Point defects in crystals that contain arsenic: distance to the site's neighbours and change in volume per atom

This table lists the distance to the site's neighbours and change in volume per atom of 15 point defects in crystals that contain arsenic. We calculate all values with PET-MAD-S 1.6 in UPET 0.3.1.

| crystal | crystal structure | defect | mean distance to neighbours (Å) | change in volume (%) |
|---|---|---|---|---|
| Ga7Sb4As3 | Cm | 7.14% Ge | 2.5612 | 0.62 |
| Ga4InAs5 | R3m | Be-doped, cell of 30 atoms | 2.3048 | −2.13 |
| Al3InAsN3 | P3m1 | Sn-doped, +3% biaxial strain in the (0001) plane, cell of 32 atoms | 2.0923 | −0.18 |
| Al5GaAs3N3 | P3m1 | Se-doped, cell of 48 atoms | 2.4529 | 0.25 |
| Al2InAs3 | Imm2 | 6.67% Se | 2.6158 | 0.49 |
| Al3In2As5 | Imm2 | Se-doped, cell of 30 atoms | 2.6584 | 0.52 |
| Ga3AsPN | P3m1 | S-doped, cell of 24 atoms | 2.4057 | 0.89 |
| GaIn2As3 | Imm2 | Si-doped, cell of 30 atoms | 2.4944 | −0.38 |
| Al5As4P | Imm2 | Ge-doped, cell of 30 atoms | 2.4092 | 0.40 |
| Ga3As2P | P3m1 | Si-doped, cell of 36 atoms | 2.3688 | −0.25 |
| Al8AsP7 | Cm | 12.5% Sn | 2.5925 | 1.77 |
| Cu3AsS4 | I-42m | Sn-doped, cell of 32 atoms | 2.4141 | 1.42 |
| Al3SbAsP | Cm | Ge-doped, cell of 36 atoms | 2.4465 | −1.21 |
| InBAsN | P3m1 | 11.1% S | 1.9180 | 2.76 |
| Be2Si2As3P | Pm | Ga-doped, cell of 32 atoms | 2.4203 | 0.61 |

Be-doped Ga4InAs5 shows the smallest change in volume per atom (−2.13 %), while InBAsN with 11.1% S shows the largest (2.76 %). We see no clear link between the change in volume per atom and the distance to the site's neighbours across this table.